# Calculated Debye temperature, Poisson's ratio and density of crystals that contain sulfur

The following table reports calculated Debye temperature, Poisson's ratio and density for 13 crystals that contain sulfur, obtained with r2SCAN in the unnamed code.

| crystal | elastic Debye temperature (K) | Poisson's ratio | density (g/cm³) |
|---|---|---|---|
| ZnS (wurtzite) | 360 | 0.30 | 4.130 |
| SnS (rock salt) | 287 | 0.27 | 5.118 |
| In4Se3S3 (R32) | 237 | 0.36 | 5.474 |
| Cu2HgSiTeSeS2 (Cm) | 242 | 0.33 | 5.862 |
| Cd3SeS2 (P-3m1) | 291 | 0.30 | 6.284 |
| GeS (rock salt) | 417 | 0.20 | 4.429 |
| Cd5PbS6 (C2/m) | 280 | 0.30 | 6.258 |
| Cd3HgTe2SeS (Cm) | 163 | 0.36 | 6.035 |
| MgCdSeS (Pmm2) | 237 | 0.36 | 4.003 |
| Ba2Hf2S3O3 (Fmmm) | 400 | 0.24 | 6.581 |
| BaHfS3 (cubic perovskite) | 331 | 0.26 | 5.493 |
| ZnCdSeS (Pmm2) | 246 | 0.34 | 5.011 |
| Cd4S3O (Pm-3m) | 320 | 0.30 | 6.274 |

For the majority of entries, a crystal whose Debye temperature is higher than that of another has a lower Poisson's ratio. Comparing ZnS and SnS shows a deviation from this behaviour, since ZnS combines a higher Debye temperature (360 K against 287 K) with a Poisson's ratio that is higher (0.30 against 0.27). For the 6 crystals that contain selenium, we obtain a mean Poisson's ratio of 0.34, while the rest average 0.27.